## Density of states near the Fermi level and formation energy for a set of crystals of two elements

Below are calculated values of the density of states near the Fermi level and formation energy for 19 crystals of two elements. The method is optB88-vdW, and the program is CP2K 2026.2.

```json
[
  {"crystal": "PdSi", "structure": "Pnma", "DOS within 0.2 eV of the Fermi level (states/eV per atom)": 0.287, "formation energy (eV/atom)": -0.398},
  {"crystal": "HfN", "structure": "rock salt", "DOS within 0.2 eV of the Fermi level (states/eV per atom)": 0.307, "formation energy (eV/atom)": -2.099},
  {"crystal": "WSi2", "structure": "I4/mmm", "DOS within 0.2 eV of the Fermi level (states/eV per atom)": 0.091, "formation energy (eV/atom)": -0.165},
  {"crystal": "PdGe", "structure": "zinc blende", "DOS within 0.2 eV of the Fermi level (states/eV per atom)": 0.490, "formation energy (eV/atom)": 0.009},
  {"crystal": "Hf5Se4", "structure": "I4/m", "DOS within 0.2 eV of the Fermi level (states/eV per atom)": 0.479, "formation energy (eV/atom)": -0.980},
  {"crystal": "AgMo", "structure": "Cmmm", "DOS within 0.2 eV of the Fermi level (states/eV per atom)": 0.689, "formation energy (eV/atom)": 0.497},
  {"crystal": "MgAu", "structure": "CsCl type", "DOS within 0.2 eV of the Fermi level (states/eV per atom)": 0.270, "formation energy (eV/atom)": -0.638},
  {"crystal": "Ti2Rh", "structure": "I4/mcm", "DOS within 0.2 eV of the Fermi level (states/eV per atom)": 1.765, "formation energy (eV/atom)": -0.459},
  {"crystal": "NbIr", "structure": "P4/mmm", "DOS within 0.2 eV of the Fermi level (states/eV per atom)": 0.835, "formation energy (eV/atom)": -0.521},
  {"crystal": "TaC", "structure": "WC type", "DOS within 0.2 eV of the Fermi level (states/eV per atom)": 0.828, "formation energy (eV/atom)": -0.365},
  {"crystal": "SiS2", "structure": "P6_3/mmc", "DOS within 0.2 eV of the Fermi level (states/eV per atom)": 0.126, "formation energy (eV/atom)": -0.214},
  {"crystal": "TaSi", "structure": "Cmmm", "DOS within 0.2 eV of the Fermi level (states/eV per atom)": 0.427, "formation energy (eV/atom)": -0.112},
  {"crystal": "Zr5Se4", "structure": "I4/m", "DOS within 0.2 eV of the Fermi level (states/eV per atom)": 0.654, "formation energy (eV/atom)": -1.178},
  {"crystal": "Ta4W5", "structure": "P-3m1", "DOS within 0.2 eV of the Fermi level (states/eV per atom)": 0.634, "formation energy (eV/atom)": -0.117},
  {"crystal": "WGe2", "structure": "I4/mmm", "DOS within 0.2 eV of the Fermi level (states/eV per atom)": 0.321, "formation energy (eV/atom)": 0.233},
  {"crystal": "PdGe", "structure": "Pnma", "DOS within 0.2 eV of the Fermi level (states/eV per atom)": 0.263, "formation energy (eV/atom)": -0.375},
  {"crystal": "WSi", "structure": "CsCl type", "DOS within 0.2 eV of the Fermi level (states/eV per atom)": 1.076, "formation energy (eV/atom)": 0.322},
  {"crystal": "IrRu", "structure": "P-3m1", "DOS within 0.2 eV of the Fermi level (states/eV per atom)": 0.918, "formation energy (eV/atom)": -0.019},
  {"crystal": "Nb2W3", "structure": "I4/mmm", "DOS within 0.2 eV of the Fermi level (states/eV per atom)": 0.536, "formation energy (eV/atom)": -0.035}
]
```

Of all crystals in the table, Ti2Rh has the highest density of states near the Fermi level, at 1.765 states/eV per atom. The lowest density of states near the Fermi level belongs to WSi2, at 0.091 states/eV per atom. For these crystals, the formation energy and the density of states near the Fermi level appear unrelated.